Below are 11 crystals that contain antimony. Their densities were calculated with PBE. The program was the unnamed code. The mean atomic mass was not calculated. It is taken from the formula.

```
crystal            density (g/cm³)  mean atomic mass (u)
BaMnBiSb (I4/mmm)             6.85                 130.8
LaMoSb3 (Pbcm)                7.62                 120.0
InSb (Cmcm)                   6.69                 118.3
Eu2MnCrSb4 (Imm2)             7.23                 112.2
Ge3Sb4 (P6_3/m)               4.84                 100.7
Ga5Sb2As3 (R3m)               5.17                  81.7
GaBSb2 (P-4m2)                5.67                  81.0
MnNiSb (I-4m2)                7.50                  78.5
Ni2CuSb (Heusler)             9.32                  75.7
Ga4SbAs2P (P-42m)             4.93                  72.7
Ti5CoSb2 (I4/mcm)             6.46                  67.7
```

Ni2CuSb has the highest density, with 9.32 g/cm³. Ge3Sb4 has the lowest, with 4.84 g/cm³. In this table the mean atomic mass and the density show no clear relation. Split the table into two groups. The 3 crystals that contain gallium have a mean density of 5.26 g/cm³. The rest have a mean of 7.06 g/cm³.